For 12 crystals of two elements, the table gives mean nearest-neighbour distance and formation energy. The values come from SevenNet-0 calculations that I run in SevenNet 0.13.0.

| crystal | mean nearest-neighbour distance (Å) | formation energy (eV/atom) |
|---|---|---|
| LuIn3 (Cu3Au type) | 3.2651 | -0.3447 |
| NaSn2 (Fd-3m) | 3.0890 | -0.0444 |
| Zr3V (Fm-3m) | 2.9943 | 0.2022 |
| Si7Ge (P-43m) | 2.3735 | -0.0045 |
| AlPd2 (Pnma) | 2.5755 | -0.8312 |
| TiTa2 (P-3m1) | 2.7909 | -0.0088 |
| Mn3As (Pm-3n) | 2.3400 | -0.0562 |
| Co3Ir (Cmc2_1) | 2.4878 | 0.0362 |
| Zr2P (P-62m) | 2.7415 | -1.0383 |
| ZnF2 (fluorite) | 2.1892 | -2.1564 |
| Au2Pb (cubic Laves) | 3.0346 | -0.0821 |
| Mg3As2 (P-3m1) | 2.6871 | -0.5845 |

The mean nearest-neighbour distance is largest for LuIn3, at 3.2651 Å, and smallest for ZnF2, at 2.1892 Å. In this table, the formation energy does not follow the mean nearest-neighbour distance in any clear way.